# Results for sheets that contain selenium: density of states near the Fermi level and mean nearest-neighbour distance

For 15 sheets that contain selenium, the density of states near the Fermi level and mean nearest-neighbour distance were calculated with PBE+D3(BJ), using VASP, and are collected in the table below.

| crystal | form | DOS within 0.2 eV of the Fermi level (states/eV per atom) | mean nearest-neighbour distance (Å) |
|---|---|---|---|
| MnFeTeSe | single layer | 0.64 | 2.4358 |
| Hf2TaSeS5 | single layer | 0.30 | 2.5109 |
| NiPtSe2 | turned 180°, Se over Pt | 0.60 | 2.3718 |
| Nb2PdSe3S3 | single layer | 0.18 | 2.4615 |
| HfSnTe2Se2 | single layer | 0.24 | 2.7446 |
| TiSe2 | 4 layers | 0.31 | 2.5423 |
| ZrTeSe | parallel, Se over Se | 0.25 | 2.7529 |
| Sc2Te2Se | 3 layers | 0.11 | 2.8178 |
| Ta2PdSe2S4 | 2 layers | 0.15 | 2.4343 |
| HfTaTe2Se2 | 2 layers | 0.49 | 2.6827 |
| Sn4Te2Se3S3 | single layer | 0.23 | 2.6965 |
| NbTeSe | turned 180°, Se over Te | 1.03 | 2.6615 |
| InAuSe2 | 2 layers | 0.16 | 2.5811 |
| TiPdMoSe6 | 2 layers | 0.22 | 2.5120 |
| HfTeSe | turned 180°, Te over Hf | 0.22 | 2.7362 |

Sorting the crystals by mean nearest-neighbour distance leaves the density of states near the Fermi level without any clear order, so the two appear unrelated in this set. MnFeTeSe and Ta2PdSe2S4 almost share a mean nearest-neighbour distance (2.4358 Å, 2.4343 Å), while their density of states near the Fermi level values, 0.64 states/eV per atom and 0.15 states/eV per atom, lie clearly apart.